The following table gives calculated estimated Vickers hardness and Debye temperature for 9 crystals of space group C2. The calculations used PET-OMat-S+D3(BJ) and were carried out with UPET 0.3.1.

```
crystal,estimated Vickers hardness (GPa),elastic Debye temperature (K)
Si3Ge3N8,19.2,786.8
Si3Sn3N8,11.3,539.6
AlGa2In2P5,5.9,364.1
Ga2In3P5,5.6,331.7
In5As3N2,4.8,268.7
In5As3P2,4.2,254.8
Al3Ga2InSb6,4.0,247.1
Al3GaIn2Sb6,3.6,232.7
In5Sb2As3,3.3,211.0
```

Si3Ge3N8 shows the highest Debye temperature in the set, 786.8 K, while In5Sb2As3 shows the lowest, 211.0 K. In this set, the order given by the Debye temperature matches the order given by the estimated Vickers hardness completely. The mean Debye temperature is 531.7 K for the 3 crystals that contain nitrogen and 273.6 K for the rest of the table.

The data set includes crystals that exist only on paper. Whether each of them can be made is not something these calculations reveal.